Computed effective electron mass, band gap and mean nearest-neighbour distance for crystals of space group Pmmn that contain oxygen

This table collects the effective electron mass, band gap and mean nearest-neighbour distance of 10 crystals of space group Pmmn that contain oxygen. Each value was calculated in VASP 6.6.1 with PBEsol.

```
crystal    electron mass (mₑ)  band gap (eV)  mean nearest-neighbour distance (Å)
HfGeO4                  0.266          1.177                               1.9372
CaZnO2                  0.306          2.401                               2.1672
Hf2GeSnO8               0.383          2.087                               1.9735
ZrHfO4                  0.887          4.174                               2.0670
HfTiO4                  0.918          2.247                               1.9751
LiTa3O8                 1.017          3.017                               1.8657
KTa3O8                  1.043          3.134                               1.9336
NaTa3O8                 1.051          3.118                               1.9042
Ta3AgO8                 1.105          1.462                               1.9125
Ta3CuO8                 1.386          0.394                               1.8816
```

Crystals with a larger mean nearest-neighbour distance tend to have a smaller effective electron mass. The comparison of ZrHfO4 with HfGeO4 departs from the trend: the mean nearest-neighbour distance is 2.0670 Å for ZrHfO4 and 1.9372 Å for HfGeO4, but the effective electron mass is 0.887 mₑ and 0.266 mₑ, so ZrHfO4 has the larger value.

Another counterexample is given by Ta3AgO8 and LiTa3O8. With 1.9125 Å, the mean nearest-neighbour distance of Ta3AgO8 is larger than the 1.8657 Å of LiTa3O8, whereas the effective electron mass of Ta3AgO8, 1.105 mₑ, is larger than that of LiTa3O8, 1.017 mₑ. Among these crystals, Ta3CuO8 has the largest effective electron mass, at 1.386 mₑ, and HfGeO4 the smallest, at 0.266 mₑ. A mean effective electron mass of 1.120 mₑ is found for the 5 crystals that contain tantalum, compared with 0.552 mₑ for the rest. Although the mean nearest-neighbour distance of HfGeO4 (1.9372 Å) is close to that of KTa3O8 (1.9336 Å), their effective electron mass differs clearly: 0.266 mₑ against 1.043 mₑ.

As is usual for PBEsol, the calculated band gaps tend to be smaller than measured values.